Below you will find 7 crystals that contain lutetium, together with their band gaps. These numbers were calculated using VASP and r2SCAN+rVV10. Before these calculations, the crystal structures were relaxed with a different method, HSE06. Unlike the other columns, the mean atomic mass is simply worked out from the formula of each crystal.

| crystal | band gap (eV) | mean atomic mass (u) |
|---|---|---|
| LuBiO4 (I4_1/a) | 1.36 | 74.66 |
| Lu2VBiO8 (I-4) | 2.32 | 61.49 |
| LuVO4 (I4_1/a) | 3.08 | 48.32 |
| La3LuAl4O12 (Im-3m) | 3.90 | 44.58 |
| LuAlO3 (cubic perovskite) | 3.60 | 49.99 |
| LaLu3Al4O12 (Im-3m) | 3.70 | 48.19 |
| LaLuAl2O6 (P4/mmm) | 3.76 | 46.38 |

- The largest band gap in this table is that of La3LuAl4O12, 3.90 eV, while the smallest is that of LuBiO4, 1.36 eV.
- Broadly speaking, where the band gap is larger, the mean atomic mass is lower.
- Compared with LuVO4, LuAlO3 has the larger band gap (3.60 eV against 3.08 eV), yet its mean atomic mass of 49.99 u is higher than the 48.32 u of LuVO4.